# Crystals that contain nitrogen: density and mean nearest-neighbour distance

Calculated values (rVV10, the unnamed code) of the density and mean nearest-neighbour distance are listed for 14 crystals that contain nitrogen. The column of mean atomic mass is derived from the formula alone.

```
crystal	structure	density (g/cm³)	mean atomic mass (u)	mean nearest-neighbour distance (Å)
MnBrN	P-6m2	4.377	49.62	2.129
CrBN2	P-6m2	2.866	22.71	1.668
Ga2B2AsN3	Pmm2	3.896	34.75	1.728
Cd3BN3	P4/mmm	6.601	55.72	1.919
AlGaB2N4	Pmm2	3.213	21.79	1.547
AlGa4InN6	Cmm2	6.004	42.06	1.961
H4C9N2O	C2/m	1.689	9.76	1.211
AlGa2B2N5	Imm2	4.704	25.81	1.707
Te2H3C4NO	P-1	3.477	30.57	1.379
CdCN2	R-3m	4.646	38.11	1.528
AlB5As2N4	P3m1	3.513	23.91	1.777
Al2B2AsN3	Pmm2	2.784	24.07	1.698
AlGaBN3	Amm2	3.358	24.92	1.639
InBPN	P-6m2	3.889	42.65	1.988
```

The mean nearest-neighbour distance tends to be larger where the mean atomic mass is higher. CdCN2 and AlB5As2N4 go against this. CdCN2 has the higher mean atomic mass (38.11 u against 23.91 u), yet its mean nearest-neighbour distance is smaller: 1.528 Å against 1.777 Å. The mean nearest-neighbour distance is largest for MnBrN (2.129 Å) and smallest for H4C9N2O (1.211 Å).